Here you will find calculated values of the band gap, effective hole mass and effective electron mass for 6 single layers. The calculations were done with PBEsol+D3 in GPAW 26.7.0. The crystal structures had been relaxed with r2SCAN before these calculations were made.

| crystal | band gap (eV) | hole mass (mₑ) | electron mass (mₑ) |
|---|---|---|---|
| GaInS2 | 1.82 | 3.44 | 0.211 |
| GaInSe2 | 1.45 | 3.26 | 0.156 |
| GaInTe2 | 1.27 | 2.36 | 0.127 |
| BiSbSe3 | 0.61 | 0.86 | 0.110 |
| Bi2Sb2Te3Se3 | 0.44 | 0.49 | 0.107 |
| BiSbTe3 | 0.72 | 0.39 | 0.093 |

As a general tendency, the band gap is larger where the effective electron mass is larger. BiSbSe3 and BiSbTe3 go against this tendency. The effective electron mass of BiSbSe3 (0.110 mₑ) is larger than that of BiSbTe3 (0.093 mₑ), yet its band gap (0.61 eV) is smaller than the band gap of BiSbTe3 (0.72 eV). GaInS2 has the largest band gap in this set, 1.82 eV, while Bi2Sb2Te3Se3 has the smallest, 0.44 eV.